Mean nearest-neighbour distance, formation energy, Fermi velocity and density of crystals that contain molybdenum

The table lists the mean nearest-neighbour distance, formation energy, Fermi velocity and density of 8 crystals that contain molybdenum. All values were calculated with MS2 in VASP 6.6.1.

| crystal | mean nearest-neighbour distance (Å) | formation energy (eV/atom) | mean Fermi velocity (×10⁵ m/s) | density (g/cm³) |
|---|---|---|---|---|
| TaW2Mo (P4/mmm) | 2.747 | -0.07 | 8.049 | 16.78 |
| TaMo (P4/nmm) | 2.752 | -0.13 | 7.042 | 13.96 |
| TiRu2Mo (P4/mmm) | 2.624 | -0.29 | 4.632 | 9.99 |
| MoN (WC type) | 2.179 | -0.32 | 6.438 | 9.08 |
| MoGe2 (I4/mmm) | 2.657 | -0.26 | 4.009 | 9.03 |
| MoAs (I4_1md) | 2.536 | -0.26 | 3.667 | 8.91 |
| ZrMoN2 (P4/mmm) | 2.219 | -0.98 | 4.990 | 8.11 |
| CoMoSi (half-Heusler) | 2.383 | -0.08 | 2.105 | 7.29 |

The highest Fermi velocity in the table belonged to TaW2Mo (8.049 ×10⁵ m/s), the lowest to CoMoSi (2.105 ×10⁵ m/s). Where the Fermi velocity was higher, the density was mostly higher too. ZrMoN2 and MoGe2 did not fit this. The Fermi velocity of ZrMoN2 was higher (4.990 ×10⁵ m/s against 4.009 ×10⁵ m/s), but its density, 8.11 g/cm³, was lower than the 9.03 g/cm³ of MoGe2.